For 16 crystals of space group R-3m, the Fermi velocity and mean nearest-neighbour distance given below were calculated with r2SCAN using the unnamed plane-wave code. The mean atomic mass was obtained from the chemical formula rather than from the calculations.

```
crystal  mean Fermi velocity (×10⁵ m/s)  mean atomic mass (u)  mean nearest-neighbour distance (Å)
ZnCu                               12.0                    64                               2.5813
AlAu                               11.1                   112                               2.6982
Cu                                 10.6                    64                               2.5208
AlAuTe2                             7.3                   120                               2.8704
TiNbN2                              7.3                    42                               2.1380
TaSiC2                              7.0                    58                               2.0964
ErZrC2                              6.5                    71                               2.3921
TiWC2                               6.1                    64                               2.1661
Ta2CS                               5.6                   101                               2.3037
Zr2AlN                              4.9                    56                               2.4482
PtRh                                4.4                   149                               2.7356
Cd2TeSe                             4.0                   108                               2.9126
Ni                                  3.1                    59                               2.4563
Ti2C                                3.0                    36                               2.1091
CdSiN2                              2.2                    42                               1.7944
Ce2AsN                              1.0                    92                               2.6646
```

The Fermi velocity does not follow the mean atomic mass in any clear way here. Averaged over the 4 crystals that contain nitrogen, the Fermi velocity is 3.9 ×10⁵ m/s. For the remaining crystals the mean is 6.7 ×10⁵ m/s.